The table lists the Poisson's ratio and elastic constant C44 of 9 crystals of space group P-43m, calculated with MACE-MPA-0 in MACE 0.3.16.

| crystal | Poisson's ratio | C44 (GPa) |
|---|---|---|
| V4Fe7RhSi4 | 0.343 | 126.9 |
| Si3Ge5 | 0.261 | 54.6 |
| GeSn4C3 | 0.333 | 51.3 |
| Zn4SeS3 | 0.307 | 43.6 |
| Ga3InAs4 | 0.305 | 39.6 |
| Al4Sb3P | 0.287 | 37.3 |
| Sn3P4 | 0.256 | 28.0 |
| Ni4N | 0.458 | 13.7 |
| NaLi3TiSe4 | 0.359 | 4.3 |

No clear tendency links the Poisson's ratio of these crystals to their elastic constant C44. Of all entries, V4Fe7RhSi4 has the highest elastic constant C44, 126.9 GPa, and NaLi3TiSe4 the lowest, 4.3 GPa.